### Computed density and mean nearest-neighbour distance for crystals that contain tantalum

With LDA in VASP 6.6.1, the density and mean nearest-neighbour distance were calculated for 17 crystals that contain tantalum. The table collects the results. The mean atomic mass is not a result of the calculations. It follows directly from the chemical formula.

| crystal | structure | density (g/cm³) | mean nearest-neighbour distance (Å) | mean atomic mass (u) |
|---|---|---|---|---|
| TaNbO5 | Amm2 | 6.195 | 1.920 | 51 |
| Ti4TaNbAl9Mo | Pmmm | 5.441 | 2.756 | 50 |
| TaS2 | Pa-3 | 7.613 | 2.452 | 82 |
| Na2TaNbO6 | Amm2 | 4.332 | 1.939 | 42 |
| KLiTaNbO6 | R3 | 5.821 | 1.996 | 42 |
| TaSbC2 | R3m | 7.472 | 2.079 | 82 |
| Ti2Ta2PN3 | I4/mmm | 9.932 | 2.175 | 66 |
| TaSiC2 | P6_3mc | 8.062 | 1.947 | 58 |
| Li2TaNbO6 | Amm2 | 4.757 | 1.883 | 38 |
| TaWCN | R3m | 15.421 | 2.129 | 98 |
| HfTa3Si4 | Pmm2 | 10.966 | 2.644 | 104 |
| HfTa2Fe | P4/mmm | 15.332 | 2.693 | 149 |
| Ta3Ag3Sn2 | P4mm | 12.983 | 2.864 | 138 |
| Ta4Si3Ge | Cmmm | 11.842 | 2.573 | 110 |
| TaP | I4_1md | 11.515 | 2.501 | 106 |
| Ta2NbP3 | Ima2 | 8.755 | 2.409 | 91 |
| TaMoN | P4/nmm | 13.438 | 2.155 | 97 |

As a tendency, mean atomic mass and mean nearest-neighbour distance rise together. Entries with a higher mean atomic mass generally show a larger mean nearest-neighbour distance. For TaWCN and Ti4TaNbAl9Mo the tendency is reversed: mean atomic mass 98 u against 50 u, mean nearest-neighbour distance 2.129 Å against 2.756 Å, so TaWCN has the higher mean atomic mass but the smaller mean nearest-neighbour distance. A close match in mean atomic mass does not mean a close match in mean nearest-neighbour distance. TaNbO5 has 51 u and Ti4TaNbAl9Mo 50 u, yet the mean nearest-neighbour distance is 1.920 Å for the one and 2.756 Å for the other.